For 10 crystals that contain indium I calculated the band gaps with r2SCAN+D3(BJ) in VASP 6.6.1. The results are in the table that follows. I did not relax the structures in this step. They had been relaxed with PBEsol beforehand. The column with the mean atomic mass comes from the formula alone.

```
crystal,structure,band gap (eV),mean atomic mass (u)
GaInSb2,R3m,0.0,107
GaInSb2,P3m1,0.0,107
In5SbAs4,I-4m2,0.0,100
InAlSb2,Pmc2_1,0.9,96
BaAl2In2,Imm2,0.0,84
GaInSbN,Pmm2,0.0,80
Ga3InSb2P2,Fmm2,0.2,79
In2SeS2,Cc,0.6,75
GaInN2,P-4m2,0.7,53
InAlN2,Pmc2_1,1.8,42
```

In general, a higher mean atomic mass goes with a smaller band gap in this set, with some exceptions. Not every crystal fits. Compared with Ga3InSb2P2, InAlSb2 has a higher mean atomic mass (96 u versus 79 u) but a larger band gap (0.9 eV versus 0.2 eV). The 3 crystals that contain aluminium have a mean band gap of 0.9 eV. For the others the mean is 0.2 eV.